Computed electron affinity, ionisation energy and band gap of some films that contain sulfur

The table collects calculated electron affinity, ionisation energy and band gap for 7 films that contain sulfur. The method was PBEsol+D3, and the program SIESTA. Before these calculations, the structures were relaxed with PBE.

| crystal | crystal structure | film | electron affinity (eV) | ionisation energy (eV) | band gap (eV) |
|---|---|---|---|---|---|
| CsGaS2(001) | C2/c | 16.6 Å | 2.229 | 5.0 | 2.757 |
| Cd3Hg2SeS4(11-20) | R3m | 8.5 Å | 4.332 | 5.7 | 1.350 |
| MgZn3Se2S2(11-20) | P3m1 | 10.0 Å | 3.441 | 5.8 | 2.378 |
| ZnS(10-10) | P6_3mc | 13.3 Å | 3.875 | 5.9 | 2.039 |
| MgZn4SeS4(11-20) | R3m | 7.8 Å | 3.289 | 6.1 | 2.798 |
| MgCd2SeS2(11-20) | P3m1 | 4.2 Å | 3.494 | 6.1 | 2.635 |
| CuBiSCl2(100) | Cmcm | 4.0 Å | 4.558 | 6.2 | 1.608 |

Of all the crystals listed, MgZn4SeS4(11-20) has the largest band gap (2.798 eV) and Cd3Hg2SeS4(11-20) the smallest (1.350 eV). By and large, the band gap falls as the electron affinity rises in this table, so that a larger electron affinity usually means a smaller band gap. Not every pair fits, however. For MgZn4SeS4(11-20) and CsGaS2(001) the electron affinity is 3.289 eV and 2.229 eV, and the band gap is 2.798 eV and 2.757 eV, so the larger electron affinity here goes with the larger band gap. If we separate the 3 crystals that contain magnesium from the rest, we find a mean band gap of 2.604 eV for them and of 1.939 eV for the others.